Using the unnamed code with r2SCAN, the surface energy and band gap were calculated for 13 films that contain cadmium, and the results are gathered in the table.

<table>
<tr><th>crystal</th><th>crystal structure</th><th>film</th><th>surface energy (J/m²)</th><th>band gap (eV)</th></tr>
<tr><td>CdH2(111)</td><td>fluorite</td><td>8.8 Å</td><td>0.062</td><td>0.0</td></tr>
<tr><td>Cd4TeS3(11-20)</td><td>R-3m</td><td>5.8 Å</td><td>0.711</td><td>0.0</td></tr>
<tr><td>Cd4PbS5(010)</td><td>C2/m</td><td>5.8 Å</td><td>0.805</td><td>0.2</td></tr>
<tr><td>Cs4CdAsP(11-20)</td><td>R3m</td><td>9.3 Å</td><td>0.242</td><td>0.6</td></tr>
<tr><td>CdGeAsP(11-20)</td><td>R3m</td><td>4.1 Å</td><td>0.238</td><td>1.3</td></tr>
<tr><td>CdHgTeSe(11-20)</td><td>P3m1</td><td>9.1 Å</td><td>0.164</td><td>1.3</td></tr>
<tr><td>CdSe(10-10)</td><td>wurtzite</td><td>11.4 Å</td><td>0.326</td><td>1.6</td></tr>
<tr><td>Cd6TeS5(100)</td><td>C2</td><td>6.3 Å</td><td>0.473</td><td>1.9</td></tr>
<tr><td>ZnCdSe2(11-20)</td><td>P3m1</td><td>12.4 Å</td><td>0.293</td><td>1.9</td></tr>
<tr><td>Cd5SeS4(11-20)</td><td>R3m</td><td>8.5 Å</td><td>0.425</td><td>2.0</td></tr>
<tr><td>CdS(11-20)</td><td>wurtzite</td><td>12.6 Å</td><td>0.430</td><td>2.1</td></tr>
<tr><td>Zn2Cd2SeS3(11-20)</td><td>R3m</td><td>8.0 Å</td><td>0.418</td><td>2.2</td></tr>
<tr><td>Mg2CdSe3(010)</td><td>Cc</td><td>19.0 Å</td><td>0.464</td><td>2.6</td></tr>
</table>

Knowing the surface energy of a crystal here tells us little about its band gap. The 6 crystals that contain sulfur have a mean surface energy of 0.544 J/m², compared with 0.256 J/m² for the rest. Of all entries, Cd4PbS5(010) shows the highest surface energy, 0.805 J/m², and CdH2(111) the lowest, 0.062 J/m².